We calculated the distance to the site's neighbours and change in volume per atom of 15 lead-doped crystals with PBEsol in the unnamed code, and the table collects the results.

\begin{tabular}{lrrrr}
\hline
crystal & crystal structure & defect & mean distance to neighbours (Å) & change in volume (\%) \\
\hline
CuBC4N4 & P-43m & Pb-doped, cell of 40 atoms & 2.53 & 5.4 \\
Y3InN4 & I4/mmm & Pb-doped, cell of 32 atoms & 2.51 & 1.4 \\
AlIn5As6 & Cm & Pb-doped, cell of 48 atoms & 2.74 & 0.9 \\
AlCo & CsCl type & Pb-doped, cell of 32 atoms & 2.53 & 3.0 \\
GaCdSbS & R3m & Pb-doped, cell of 28 atoms & 2.83 & 3.0 \\
GaIn4Sb5 & R3m & Pb-doped, cell of 30 atoms & 2.95 & 1.4 \\
AlPt3 & I4/mcm & Pb-doped, cell of 32 atoms & 2.84 & 2.0 \\
Ca2NiH4 & Cmmm & Pb-doped, cell of 28 atoms & 2.77 & 1.2 \\
Cu3PSe4 & Pmn2\_1 & Pb-doped, cell of 32 atoms & 2.92 & 4.0 \\
GaAlSb2 & R3m & Pb-doped, cell of 28 atoms & 2.93 & 2.8 \\
In2Si2O7 & C2/m & Pb-doped, cell of 33 atoms & 2.35 & 1.9 \\
ZnSnP2 & I-42d & Pb-doped, cell of 40 atoms & 2.60 & 0.5 \\
MnPt3 & Cu3Au type & Pb-doped, cell of 32 atoms & 2.83 & 2.0 \\
ZrAl3 & I4/mmm & Pb-doped, cell of 40 atoms & 2.97 & 1.4 \\
Al3In & I4/mmm & Pb-doped, cell of 36 atoms & 3.05 & 1.1 \\
\hline
\end{tabular}

The largest change in volume per atom belongs to Pb-doped CuBC4N4, at 5.4 %. The smallest belongs to Pb-doped ZnSnP2, at 0.5 %. In this table, the distance to the site's neighbours and the change in volume per atom show no clear relation.